# Table of maximum atomic spin moment and work function for films that contain vanadium

Using CP2K, the maximum atomic spin moment and work function of the 6 films that contain vanadium collected in this table were computed with PBE. For every crystal, the structure entering these calculations had first been relaxed with PBEsol.

```json
[
  {"crystal": "VNiSi(110)", "crystal structure": "half-Heusler", "film": "9.6 Å", "max. spin moment of an atom (μB)": 0.000, "work function (eV)": 4.715},
  {"crystal": "VO2(001)", "crystal structure": "rutile", "film": "4.2 Å", "max. spin moment of an atom (μB)": 0.899, "work function (eV)": 4.867},
  {"crystal": "VWSi4(0001)", "crystal structure": "–", "film": "9 Å, V at the surface", "max. spin moment of an atom (μB)": 1.006, "work function (eV)": 4.330},
  {"crystal": "Hf3V2Ni5Si5(110)", "crystal structure": "–", "film": "10 Å, V at the surface", "max. spin moment of an atom (μB)": 1.569, "work function (eV)": 4.644},
  {"crystal": "VNi4Si2Ge(100)", "crystal structure": "–", "film": "9 Å, V at the surface", "max. spin moment of an atom (μB)": 2.214, "work function (eV)": 4.239},
  {"crystal": "V2Mn5Fe3B10(100)", "crystal structure": "–", "film": "7 Å, V at the surface", "max. spin moment of an atom (μB)": 3.126, "work function (eV)": 4.325}
]
```

There is a general tendency for the maximum atomic spin moment to be smaller where the work function is larger. This does not hold for VO2(001) compared with VNiSi(110). With a larger work function, 4.867 eV versus 4.715 eV, VO2(001) nonetheless has a larger maximum atomic spin moment, 0.899 μB versus 0.000 μB. At the upper end of the range of maximum atomic spin moment lies V2Mn5Fe3B10(100) with 3.126 μB, and at the lower end VNiSi(110) with 0.000 μB. The crystals VWSi4(0001) and V2Mn5Fe3B10(100) have almost the same work function, 4.330 eV and 4.325 eV, but clearly different values of maximum atomic spin moment, 1.006 μB and 3.126 μB.